The table lists the minimum optical phonon frequency and effective hole mass of 16 crystals that contain silicon, calculated with PBEsol in the unnamed plane-wave code.

```
crystal       structure  min. optical phonon at Γ (cm⁻¹)  hole mass (mₑ)
Si3CO8             C2/m                             -418           1.485
Y2Si2S7            C2/m                             -157           0.783
Si2CN4           P2_1/m                              -64           1.018
SiPb2O4          I4/mmm                              -48           0.802
ZnAu2SiSe2S2         C2                               40           0.642
Tl2SiF6           Fm-3m                               42           1.130
BaNa2SiSe4        I-42m                               56           0.962
MgCu2SiSe2S2       Fmm2                               60           0.463
SiSn3O8              C2                               66           2.279
MgSiAs2           I-42d                               71           0.218
Si7SnC8            P3m1                               76           0.612
MgCu2SiS4         I-42m                               83           0.615
Si5SnC6            P3m1                               90           0.598
LuScSi2O7            C2                              117           3.099
Be2SiSnP4           I-4                              128           0.258
MgSiN2           Pna2_1                              212           1.400
```

The effective hole mass peaks at 3.099 mₑ for LuScSi2O7 and bottoms out at 0.218 mₑ for MgSiAs2. The table reveals no clear link between the minimum optical phonon frequency and the effective hole mass. The mean effective hole mass is 1.916 mₑ for the 4 crystals that contain oxygen and 0.725 mₑ for all others.

Read each negative frequency in the table as an imaginary one. An imaginary mode means the structure does not hold in this form.